This memo covers 7 crystals of space group P3_221. Their mean nearest-neighbour distances come from PET-MAD-S 1.6+D3(BJ) calculations run in UPET and are given in the table that follows. The mean atomic mass is listed for reference only. It is taken from the formula and was not calculated.

| crystal | mean nearest-neighbour distance (Å) | mean atomic mass (u) |
|---|---|---|
| HgSe | 2.5127 | 140 |
| HgTe | 2.7035 | 164 |
| SiO2 | 1.6113 | 20 |
| O | 1.4318 | 16 |
| S | 2.0670 | 32 |
| CdSe | 2.6321 | 96 |
| HgS | 2.3861 | 116 |

Sorting by mean nearest-neighbour distance and by mean atomic mass gives broadly similar orders, since crystals with a larger mean nearest-neighbour distance tend to have a higher mean atomic mass. When CdSe and HgSe are compared, the tendency is reversed: CdSe has the larger mean nearest-neighbour distance, 2.6321 Å against 2.5127 Å, yet its mean atomic mass is lower, 96 u against 140 u.

The largest mean nearest-neighbour distance in the table belongs to HgTe, and the smallest mean nearest-neighbour distance belongs to O. For HgS 2.3861 Å, HgSe 2.5127 Å, HgTe 2.7035 Å, where only one element changes down a group of the periodic table, the mean nearest-neighbour distance increases throughout.